Calculated densities of states near the Fermi level are given here for 7 crystals of space group Cm. The method is PBE+D3(BJ), and the program is Quantum ESPRESSO 7.5. The column of mean atomic mass needs no calculation. The formula fixes it.

| crystal | mean atomic mass (u) | DOS within 0.2 eV of the Fermi level (states/eV per atom) |
|---|---|---|
| CuBrCl | 60 | 0.7 |
| MgCuBr3Cl | 61 | 0.5 |
| InBSbN | 65 | 0.3 |
| InBBiN | 87 | 0.3 |
| AlInTe3 | 105 | 0.3 |
| GaSbTeSe2 | 95 | 0.2 |
| HgPBr | 104 | 0.1 |

The density of states near the Fermi level is highest for CuBrCl (0.7 states/eV per atom). It is lowest for HgPBr (0.1 states/eV per atom). The mean atomic mass and the density of states near the Fermi level tend to move in opposite directions in this table. The tendency fails for AlInTe3 and GaSbTeSe2. The mean atomic mass is 105 u for AlInTe3 and 95 u for GaSbTeSe2. The density of states near the Fermi level is 0.3 states/eV per atom for AlInTe3 and 0.2 states/eV per atom for GaSbTeSe2, so that of AlInTe3 is higher. A calculated crystal need not be one that can be made. Several of these exist only on paper.